For 13 crystals that contain tungsten, the table gives the mean nearest-neighbour distance, formation energy, maximum zone-centre phonon frequency without LO shift and minimum optical phonon frequency as calculated in MACE 0.3.16 at the MACE-MPA-0 level.

| crystal | structure | mean nearest-neighbour distance (Å) | formation energy (eV/atom) | max. phonon at Γ, no LO shift (cm⁻¹) | min. optical phonon at Γ (cm⁻¹) |
|---|---|---|---|---|---|
| NbW3 | Cu3Au type | 2.9058 | 0.4418 | 180.57 | 52 |
| Nb2WMo | Pmm2 | 2.7745 | -0.0640 | 259.56 | 84 |
| ScPt2W | Amm2 | 2.6808 | -0.5675 | 199.90 | 51 |
| W2Si3Ge | Imma | 2.6127 | -0.2457 | 395.59 | 125 |
| Hf2WMoSi8 | C222 | 2.5932 | -0.3627 | 341.25 | 70 |
| NbWSi2 | Pmc2_1 | 2.5045 | -0.2393 | 389.34 | 35 |
| GaWP | C2 | 2.4827 | -0.0568 | 316.30 | 75 |
| CoPtW2P2 | Pmn2_1 | 2.2555 | -0.2352 | 405.81 | 36 |
| HfTiWC2 | R3m | 2.1644 | -0.5831 | 603.50 | 80 |
| ZrVW2N2 | Amm2 | 2.0488 | -0.5562 | 486.72 | -76 |
| TiRuWN3 | Pm | 2.0437 | -0.5170 | 508.05 | 76 |
| CrWB8 | C2/m | 1.8428 | -0.1765 | 855.61 | 151 |
| WPN3 | Amm2 | 1.7076 | -0.1997 | 985.29 | 68 |

WPN3 has the highest maximum zone-centre phonon frequency without LO shift in the table, 985.29 cm⁻¹, and NbW3 has the lowest maximum zone-centre phonon frequency without LO shift, 180.57 cm⁻¹. The mean nearest-neighbour distance and the maximum zone-centre phonon frequency without LO shift tend to move in opposite directions: a larger mean nearest-neighbour distance usually comes with a lower maximum zone-centre phonon frequency without LO shift. W2Si3Ge and GaWP run counter to this tendency. The mean nearest-neighbour distance of W2Si3Ge (2.6127 Å) exceeds that of GaWP (2.4827 Å), whereas the maximum zone-centre phonon frequency without LO shift of W2Si3Ge (395.59 cm⁻¹) is higher than that of GaWP (316.30 cm⁻¹). The 3 crystals that contain nitrogen have a mean maximum zone-centre phonon frequency without LO shift of 660.02 cm⁻¹, the others a mean of 394.74 cm⁻¹. A negative frequency in the table stands for an imaginary frequency. It means that the structure is not stable in this form.